PBEsol calculations in SIESTA 5.4.2 supply the density of states near the Fermi level and formation energy for the 17 crystals that contain vanadium of this table. The mean atomic mass is not a calculated result but follows from the formula.

```
crystal            mean atomic mass (u)  DOS within 0.2 eV of the Fermi level (states/eV per atom)  formation energy (eV/atom)
V2SeS (Pmmn)                       53.2                                                       0.86                      -0.871
VCrO4 (Cmmm)                       27.8                                                       0.33                      -2.305
VNiPt (Imm2)                      101.6                                                       0.78                      -0.454
Nb2V2CN3 (Imm2)                    42.7                                                       0.49                      -1.215
TiTa2VC4 (C2/m)                    63.6                                                       0.41                      -0.758
TaVCO (P-6m2)                      65.0                                                       0.66                      -0.927
Zr2VCN2 (P3m1)                     45.6                                                       0.39                      -1.536
Ta2Nb2VN5 (C2/m)                   66.9                                                       0.46                      -1.370
VGaSe4 (Cmmm)                      72.8                                                       0.65                      -0.369
YVCoAu (Amm2)                      98.9                                                       0.66                      -0.025
Sr2VMnO6 (P4/mmm)                  37.7                                                       0.20                      -2.871
VCuSeO (Pmm2)                      52.4                                                       0.56                      -0.879
Ta2V3CN4 (Cm)                      58.3                                                       0.46                      -1.289
Ta2V3CN4 (I4/mmm)                  58.3                                                       0.63                      -1.191
Zr6VTe2 (P-62m)                    94.8                                                       0.85                      -0.465
V3Si4As2 (C222)                    46.1                                                       0.39                      -0.408
TiV4Mo (F-43m)                     57.9                                                       1.37                      -0.007
```

Of the crystals listed, TiV4Mo has the highest density of states near the Fermi level, at 1.37 states/eV per atom, and Sr2VMnO6 the lowest, at 0.20 states/eV per atom. The density of states near the Fermi level and the formation energy mostly rise together across the table. Compared with V3Si4As2, Ta2V3CN4 (I4/mmm) has the higher density of states near the Fermi level (0.63 states/eV per atom against 0.39 states/eV per atom) and still the lower formation energy (-1.191 eV/atom against -0.408 eV/atom).